The table lists the mean nearest-neighbour distance and surface energy of 8 films with (100) faces, all calculated with SevenNet-0 in SevenNet.

| crystal | crystal structure | film | mean nearest-neighbour distance (Å) | surface energy (J/m²) |
|---|---|---|---|---|
| KAlF4(100) | I-4m2 | 14.6 Å | 1.8752 | 0.199 |
| ZrGeSb(100) | P4/nmm | 5.7 Å | 2.8075 | 1.058 |
| TiSiGe(100) | Fdd2 | 6.2 Å | 2.5409 | 1.327 |
| Ta2NbAl9(100) | C2/m | 4.2 Å | 2.7093 | 1.797 |
| NbCoNiSi2(100) | I-4m2 | 7.1 Å | 2.3165 | 1.895 |
| Sc5InN6(100) | C2/m | 9.6 Å | 2.1419 | 2.278 |
| Hf5NbN6(100) | C2/m | 4.7 Å | 2.1544 | 2.368 |
| Co6Ru(100) | C2/m | 11.7 Å | 2.4414 | 2.398 |

We find no clear connection between the surface energy and the mean nearest-neighbour distance among these crystals.